Crystals of four elements: maximum zone-centre phonon frequency without LO shift and formation energy

For 17 crystals of four elements, the maximum zone-centre phonon frequency without LO shift and formation energy given below were calculated with PBE using the unnamed code.

<table>
<tr><th>crystal</th><th>max. phonon at Γ, no LO shift (cm⁻¹)</th><th>formation energy (eV/atom)</th></tr>
<tr><td>HgPb2TeSe2 (Immm)</td><td>109.8</td><td>-0.323</td></tr>
<tr><td>BaMgCd4Sb4 (P2/m)</td><td>155.3</td><td>-0.325</td></tr>
<tr><td>GaIn2Sb2As (Cm)</td><td>225.6</td><td>-0.168</td></tr>
<tr><td>SrCaNCl (R3m)</td><td>397.3</td><td>-1.491</td></tr>
<tr><td>BaLaCu2O6 (P4/mmm)</td><td>502.0</td><td>-1.654</td></tr>
<tr><td>Al6As3P2N (P31m)</td><td>572.7</td><td>-0.565</td></tr>
<tr><td>TiNbPb2O6 (P4/mmm)</td><td>588.5</td><td>-2.146</td></tr>
<tr><td>YSc3GaN5 (R3m)</td><td>621.9</td><td>-1.414</td></tr>
<tr><td>ScAlIn2N4 (P-42m)</td><td>630.1</td><td>-0.627</td></tr>
<tr><td>Sc4AlGaN6 (C2)</td><td>650.2</td><td>-1.386</td></tr>
<tr><td>La2BeSb2Te (P-6m2)</td><td>726.9</td><td>-0.611</td></tr>
<tr><td>La2AlBiO6 (P4/mmm)</td><td>761.6</td><td>-2.301</td></tr>
<tr><td>BaSrHf2O6 (Cmmm)</td><td>762.9</td><td>-3.310</td></tr>
<tr><td>La2YAl3O9 (P4/mmm)</td><td>790.7</td><td>-3.232</td></tr>
<tr><td>BaCaHf2O6 (P4/mmm)</td><td>797.3</td><td>-3.245</td></tr>
<tr><td>Sr2HfSnO6 (Fm-3m)</td><td>807.3</td><td>-2.742</td></tr>
<tr><td>ZrHfCd2O6 (Fm-3m)</td><td>869.8</td><td>-2.151</td></tr>
</table>

BaSrHf2O6 has the lowest formation energy (-3.310 eV/atom), and GaIn2Sb2As the highest (-0.168 eV/atom). In most cases the formation energy is lower where the maximum zone-centre phonon frequency without LO shift is higher. Although the maximum zone-centre phonon frequency without LO shift of La2BeSb2Te is higher than that of BaLaCu2O6 (726.9 cm⁻¹ against 502.0 cm⁻¹), its formation energy is higher (-0.611 eV/atom against -1.654 eV/atom). Crystals that contain oxygen, 8 in number, average a formation energy of -2.598 eV/atom, the others -0.768 eV/atom.